Distance to the site's neighbours, change in volume per atom and maximum gap near the Fermi level, calculated for hafnium-doped crystals

For each of 8 hafnium-doped crystals, the table gives the distance to the site's neighbours, change in volume per atom and maximum gap near the Fermi level as calculated with rev-vdW-DF2 in VASP.

| crystal | crystal structure | defect | mean distance to neighbours (Å) | change in volume (%) | max. gap near the Fermi level (eV) |
|---|---|---|---|---|---|
| BiSbTe2Se | R3m | Hf-doped, cell of 35 atoms | 2.817 | 0.10 | 0.39 |
| ScGe2SbTe5 | P3m1 | Hf-doped, cell of 36 atoms | 2.919 | -0.04 | 0.39 |
| Sc2Ge2Te5 | P-3m1 | Hf-doped, cell of 36 atoms | 2.926 | -0.48 | 0.41 |
| Bi2BrClO2 | P4mm | Hf-doped, cell of 24 atoms | 2.089 | -0.63 | 2.51 |
| Bi2SeO5 | Aem2 | Hf-doped, cell of 32 atoms | 2.075 | -3.35 | 2.46 |
| SnSe2 | CdI2 type | Hf-doped, −1% biaxial strain in the (0001) plane, cell of 27 atoms | 2.692 | 0.24 | 0.32 |
| BiSI | Pnma | Hf-doped, cell of 24 atoms | 2.438 | 1.19 | 1.65 |
| TiS3 | P2_1/m | Hf-doped, cell of 32 atoms | 2.599 | 1.39 | 0.34 |

The maximum gap near the Fermi level of Hf-doped Bi2BrClO2 is the largest in the table, at 2.51 eV, and that of Hf-doped SnSe2 the smallest, at 0.32 eV. Where the change in volume per atom is larger, the maximum gap near the Fermi level is mostly smaller. For Hf-doped BiSI and Hf-doped ScGe2SbTe5 the order is different: Hf-doped BiSI has the larger change in volume per atom (1.19 % versus -0.04 %), while its maximum gap near the Fermi level (1.65 eV) is larger than that of Hf-doped ScGe2SbTe5 (0.39 eV). The mean maximum gap near the Fermi level is 1.75 eV over the 4 crystals that contain bismuth and 0.36 eV over the remainder.